Change in volume per atom and distance to the site's neighbours of point defects in crystals that contain sulfur

Below are calculated change in volume per atom and distance to the site's neighbours for 10 point defects in crystals that contain sulfur. Method: PBEsol, program: unnamed code.

```
crystal      crystal structure                      defect  change in volume (%)  mean distance to neighbours (Å)
Na2TiCuS4                P-6m2                    6.25% Cl                  0.44                            2.357
MgCu2SiS4               Pmn2_1   B-doped, cell of 32 atoms                 −2.42                            1.939
Cu2SiS3                     Cc  Fe-doped, cell of 36 atoms                  0.12                            2.217
In4CdP4S                   R3m  Ge-doped, cell of 40 atoms                 −0.46                            2.422
GaCuHg2S4                  I-4  Al-doped, cell of 32 atoms                 −0.68                            2.317
NbCu3S4                  P-43m  Ti-doped, cell of 32 atoms                 −0.29                            2.265
Cu2ZnSnS4                  I-4  Si-doped, cell of 40 atoms                 −1.97                            2.175
CaZrS3                    Pnma  Se-doped, cell of 40 atoms                  0.62                            2.651
Cd3Ni3S4                    Pm                       25% P                 −0.64                            2.084
MgZnCd2TeS3                 Pm  Tl-doped, cell of 32 atoms                  1.59                            2.788
```

Of all the crystals here, B-doped MgCu2SiS4 has the smallest distance to the site's neighbours, 1.939 Å, and Tl-doped MgZnCd2TeS3 the largest, 2.788 Å. As a rule, though with exceptions, the change in volume per atom is larger where the distance to the site's neighbours is larger. Ge-doped In4CdP4S and Fe-doped Cu2SiS3 go against this. Ge-doped In4CdP4S has the larger distance to the site's neighbours of the two (2.422 Å against 2.217 Å), yet its change in volume per atom is smaller: −0.46 % against 0.12 %. Mean distance to the site's neighbours: 2.212 Å for the 6 crystals that contain copper, 2.486 Å for all others.